## Crystals that contain strontium and their calculated volume per atom and density of states near the Fermi level

For 12 crystals that contain strontium, the volume per atom and density of states near the Fermi level were calculated with PBEsol, using GPAW. The results are given in the table below.

| crystal | structure | volume per atom (Å³) | DOS within 0.2 eV of the Fermi level (states/eV per atom) |
|---|---|---|---|
| Sr4LiMg | I422 | 42.650 | 1.12 |
| SrPI | I4mm | 33.015 | 0.21 |
| SrZrAs2 | R-3m | 24.078 | 0.18 |
| Sr2AlPd2 | Fdd2 | 23.973 | 0.54 |
| SrNiGe3 | I4mm | 18.643 | 0.33 |
| SrZrPt4 | F-43m | 18.209 | 0.48 |
| SrFe2As2 | I4/mmm | 17.512 | 0.60 |
| SrZn2N2 | P2/m | 14.503 | 0.21 |
| Sr2ReWO6 | Fm-3m | 12.337 | 0.30 |
| SrRuO3 | I4/mcm | 11.876 | 0.54 |
| SrHfFe2O6 | R32 | 10.670 | 0.41 |
| SrCuH3 | cubic perovskite | 10.222 | 0.05 |

The density of states near the Fermi level ranges from 0.05 states/eV per atom for SrCuH3 to 1.12 states/eV per atom for Sr4LiMg. Knowing the density of states near the Fermi level of a crystal in this table gives no clear indication of its volume per atom.